Listed below are volume per atom, transverse speed of sound and elastic constant C11 of 9 crystals of three elements. Every value was calculated with PET-OMat-S using UPET.

```
crystal	structure	volume per atom (Å³)	transverse speed of sound (km/s)	C11 (GPa)
BaMnPb2	I4/mmm	33.8	1.18	47.37
CaCu4Sb12	Im-3	25.5	1.48	89.60
CoPtB2	I-4m2	9.4	1.85	369.69
MnIr3N	Pm-3m	13.6	2.19	343.11
Mn5Ni2Pt3	P4/mmm	13.9	2.29	216.71
NaCo4Sb12	Im-3	22.7	2.57	171.43
Ti2CoCu	P4/nmm	13.9	3.07	202.37
Al5Co4Pt	P4/mmm	12.2	3.43	294.87
Ca3GeN	Pm-3m	22.4	3.48	101.24
```

The elastic constant C11 and the volume per atom tend to move in opposite directions: a crystal whose elastic constant C11 is higher usually has a smaller volume per atom. Against the trend, the volume per atom of MnIr3N (13.6 Å³) is larger than that of Al5Co4Pt (12.2 Å³), even though the elastic constant C11 of MnIr3N is higher, 343.11 GPa against 294.87 GPa.